## Crystals of space group Pa-3 and their calculated bulk modulus and mean nearest-neighbour distance

Calculations with PBE in VASP supply the bulk modulus and mean nearest-neighbour distance of 12 crystals of space group Pa-3, and these values make up the table below. The mean atomic mass requires no calculation of the kind described above, since it is fixed by the formula.

```
crystal  bulk modulus (GPa)  mean atomic mass (u)  mean nearest-neighbour distance (Å)
FeS2                    157                    40                                2.209
PtP2                    177                    86                                2.268
NiAs2                   116                    70                                2.406
GaAs                     58                    72                                2.453
RuSe2                   140                    86                                2.495
PdSe2                    85                    88                                2.501
CoSb2                    97                   101                                2.581
BeTe2                    54                    88                                2.711
PtSb2                   105                   146                                2.713
PtTe2                    92                   150                                2.753
MgTe2                    38                    93                                2.852
CaTe2                    29                    98                                2.932
```

Of the crystals in the table, CaTe2 has the largest mean nearest-neighbour distance, at 2.932 Å, and FeS2 the smallest, at 2.209 Å. On the whole, crystals with a higher mean atomic mass also have a larger mean nearest-neighbour distance. The tendency does not hold in every case. Compare CoSb2 and MgTe2: the former has the higher mean atomic mass (101 u against 93 u), but its mean nearest-neighbour distance is smaller (2.581 Å against 2.852 Å).